Table 1 gives calculated values of band gaps for 13 crystals that contain copper. The calculations used r2SCAN+D4 and were run in the unnamed plane-wave code. The crystal structures were relaxed beforehand with r2SCAN. Mean atomic masses are fixed by the composition. They do not depend on the calculations.

| crystal | mean atomic mass (u) | band gap (eV) |
|---|---|---|
| CuPN2 (I-42d) | 30.6 | 2.12 |
| CuAg2C3S3N3 (Cm) | 37.8 | 2.38 |
| ZnCuO2 (P3m1) | 40.2 | 0.00 |
| SrCu3O4 (Cmmm) | 42.8 | 0.47 |
| AlGaCu2S4 (I-4) | 44.0 | 1.71 |
| CuAg2Se2C3SN3 (Cm) | 45.6 | 2.16 |
| BaSrCu6O8 (Immm) | 45.9 | 0.47 |
| Cu2O (Pn-3m) | 47.7 | 0.79 |
| BaCu3O4 (Cmmm) | 49.0 | 0.48 |
| Ba2LuCu3O6 (P4/mmm) | 61.4 | 0.00 |
| Ba2Cu2O3 (C2/m) | 64.2 | 2.17 |
| Ba2CuAgO3 (Cm) | 70.6 | 1.89 |
| ZnGaCuSe3 (Cm) | 72.6 | 0.44 |

The band gap and the mean atomic mass do not appear to be related in any clear way in these data. Crystals that contain nitrogen number 3 in this table. Their mean band gap is 2.22 eV, compared with 0.84 eV for the others. CuAg2Se2C3SN3 and Ba2Cu2O3 have nearly the same band gap, 2.16 eV and 2.17 eV. Their mean atomic masses differ clearly, at 45.6 u and 64.2 u.